Table of band gap, bulk modulus and effective electron mass for crystals that contain oxygen

Below are the band gap, bulk modulus and effective electron mass of 10 crystals that contain oxygen. All values were calculated with PBE using VASP.

| crystal | structure | band gap (eV) | bulk modulus (GPa) | electron mass (mₑ) |
|---|---|---|---|---|
| MgTiO3 | cubic perovskite | 1.585 | 180.54 | 0.309 |
| Al3GaO6 | R-3 | 4.546 | 181.70 | 0.359 |
| BaCNClO | P2_1/m | 5.404 | 29.30 | 0.796 |
| AlIn2BO6 | R32 | 2.079 | 136.00 | 0.322 |
| ScInO3 | R3c | 2.693 | 161.58 | 0.392 |
| Ca4S3O | Pm-3m | 2.239 | 62.51 | 0.439 |
| SnO2 | P4_2/mnm | 0.632 | 171.75 | 0.164 |
| SrNbAsO6 | P312 | 2.270 | 97.65 | 0.663 |
| Sr3Zr2SnO9 | P4/mmm | 2.699 | 149.36 | 0.424 |
| SiCO4 | C222_1 | 6.384 | 54.28 | 0.569 |

The highest bulk modulus in the table belongs to Al3GaO6 (181.70 GPa), the lowest to BaCNClO (29.30 GPa). In most cases, the crystals whose bulk modulus is higher have a smaller effective electron mass. Not every pair follows this. For Al3GaO6, the bulk modulus is higher than for SnO2 (181.70 GPa against 171.75 GPa), but the effective electron mass is larger (0.359 mₑ against 0.164 mₑ).